Below are 15 crystals of space group Cm with their density, transverse speed of sound and volume per atom, calculated with PET-OMAD-S using UPET. The mean atomic mass is set by the formula alone, not by the calculations.

```
crystal,density (g/cm³),transverse speed of sound (km/s),volume per atom (Å³),mean atomic mass (u)
Al2B3P4N,2.4,3.237,15.273,22.43
Ca2AsP5,3.3,2.626,19.755,38.74
Mg4Te2SeS,3.4,1.929,28.477,57.93
Al5Ga3As4P4,3.6,3.056,22.012,47.98
LiSiGeN3,4.0,4.995,10.403,24.95
NaSiGeN3,4.0,4.831,11.412,27.62
AlGaIn2P4,4.1,2.918,22.686,56.28
Si5Ge3Sn4,4.2,2.435,27.366,69.43
Si5Ge5Sn2,4.4,2.810,23.243,61.75
Ge2SnS3,4.7,2.158,21.138,60.02
B4Sb2AsP,5.4,4.081,14.957,49.08
SiGe4SnC6,5.7,4.734,12.280,42.45
Ga2In2AsN3,6.4,2.483,15.880,60.75
TaNbSbPS2,7.3,2.678,18.633,81.78
Zr3Hf5N8,11.5,3.562,11.521,79.89
```

The range of transverse speed of sound runs from 1.929 km/s for Mg4Te2SeS up to 4.995 km/s for LiSiGeN3. As a rule, a larger volume per atom comes with a lower transverse speed of sound here, with some exceptions. Al5Ga3As4P4 and Ga2In2AsN3 are an exception. Al5Ga3As4P4 has a larger volume per atom than Ga2In2AsN3 (22.012 Å³ and 15.880 Å³), but a higher transverse speed of sound (3.056 km/s and 2.483 km/s). Likewise, AlGaIn2P4 has a larger volume per atom than Ca2AsP5, at 22.686 Å³ against 19.755 Å³, and still a higher transverse speed of sound, at 2.918 km/s against 2.626 km/s. In the table, 3 crystals contain sulfur. Their mean transverse speed of sound is 2.255 km/s, compared with 3.481 km/s for the rest. The volume per atom of NaSiGeN3 (11.412 Å³) is close to that of Zr3Hf5N8 (11.521 Å³). Their transverse speed of sound, however, differs clearly, at 4.831 km/s against 3.562 km/s.